Surface energy, ionisation energy, electron affinity and band gap of films with (11-20) faces

For 7 films with (11-20) faces I calculated the surface energy, ionisation energy, electron affinity and band gap with PBE, using GPAW. The results are in the table below.

```
crystal          crystal structure    film  surface energy (J/m²)  ionisation energy (eV)  electron affinity (eV)  band gap (eV)
AlAgTe2(11-20)                R-3m   4.1 Å                 -0.001                    5.58                     3.4           2.19
Cs6IClO2(11-20)              P-6m2  12.2 Å                  0.071                    2.22                     1.2           1.07
Zn2TeS(11-20)                  R3m   4.1 Å                  0.152                    5.77                     3.2           2.60
GePb2C(11-20)                  R3m   4.1 Å                  0.366                    4.40                     3.9           0.47
Bi(11-20)                     R-3m   6.9 Å                  0.372                    4.45                     4.3           0.18
Si6GeC(11-20)                 P3m1   9.2 Å                  0.615                    4.93                     4.5           0.42
CaCN2(11-20)                  R-3m   9.3 Å                  0.629                    4.34                     1.6           2.77
```

Band gap ranges from 0.18 eV for Bi(11-20) up to 2.77 eV for CaCN2(11-20). As a rule, the larger the band gap, the smaller the electron affinity, although the trend is not strict. One case against the trend: for Zn2TeS(11-20) the band gap is 2.60 eV and the electron affinity is 3.2 eV, for Cs6IClO2(11-20) the band gap is 1.07 eV and the electron affinity is 1.2 eV. The larger band gap here comes with the larger electron affinity.